Below are 7 crystals of space group P-43m. For each one, UPET calculations at the PET-OMAD-S level give the estimated Vickers hardness and linear thermal expansion coefficient at 300 K shown.

| crystal | estimated Vickers hardness (GPa) | linear thermal expansion at 300 K (×10⁻⁶/K) |
|---|---|---|
| Al3BN4 | 24.04 | 3.45 |
| B4SbP3 | 16.38 | 3.49 |
| Ga4AsN3 | 10.19 | 4.09 |
| Al3BP4 | 7.75 | 3.34 |
| Al3BAs4 | 6.40 | 4.50 |
| In4As3P | 4.05 | 5.45 |
| Ge5Sn3 | 3.82 | 4.26 |

- In4As3P has the largest linear thermal expansion coefficient at 300 K in the table, 5.45 ×10⁻⁶/K, and Al3BP4 has the smallest, 3.34 ×10⁻⁶/K.
- In general, a higher estimated Vickers hardness goes with a smaller linear thermal expansion coefficient at 300 K in this table.
- B4SbP3 does not fit this tendency: its estimated Vickers hardness is higher than that of Al3BP4 (16.38 GPa against 7.75 GPa), yet its linear thermal expansion coefficient at 300 K is larger, 3.49 ×10⁻⁶/K against 3.34 ×10⁻⁶/K.